Each row of the table is one of 9 crystals of space group R-3m. The columns give minimum optical phonon frequency and elastic constant C13, calculated with PET-OMat-S and the program UPET.

```json
[
  {"crystal": "NiPtSi4", "min. optical phonon at Γ (cm⁻¹)": 55.01, "C13 (GPa)": 131},
  {"crystal": "W3Mo4", "min. optical phonon at Γ (cm⁻¹)": 28.63, "C13 (GPa)": 197},
  {"crystal": "Ti2SiN", "min. optical phonon at Γ (cm⁻¹)": 155.09, "C13 (GPa)": 129},
  {"crystal": "FeRuSi4", "min. optical phonon at Γ (cm⁻¹)": 117.13, "C13 (GPa)": 158},
  {"crystal": "SrP2C", "min. optical phonon at Γ (cm⁻¹)": 90.16, "C13 (GPa)": 22},
  {"crystal": "Li2TaCo3O8", "min. optical phonon at Γ (cm⁻¹)": 91.62, "C13 (GPa)": 76},
  {"crystal": "Zr2FeNi3", "min. optical phonon at Γ (cm⁻¹)": 97.33, "C13 (GPa)": 100},
  {"crystal": "Al4Pb", "min. optical phonon at Γ (cm⁻¹)": 28.20, "C13 (GPa)": 44},
  {"crystal": "ZnAl4", "min. optical phonon at Γ (cm⁻¹)": 68.45, "C13 (GPa)": 62}
]
```

We look for a trend between the elastic constant C13 and the minimum optical phonon frequency. This table shows none. Two crystals can match in the elastic constant C13 and still differ in the minimum optical phonon frequency. For NiPtSi4 and Ti2SiN the elastic constants C13 are 131 GPa and 129 GPa. The minimum optical phonon frequencies are 55.01 cm⁻¹ and 155.09 cm⁻¹.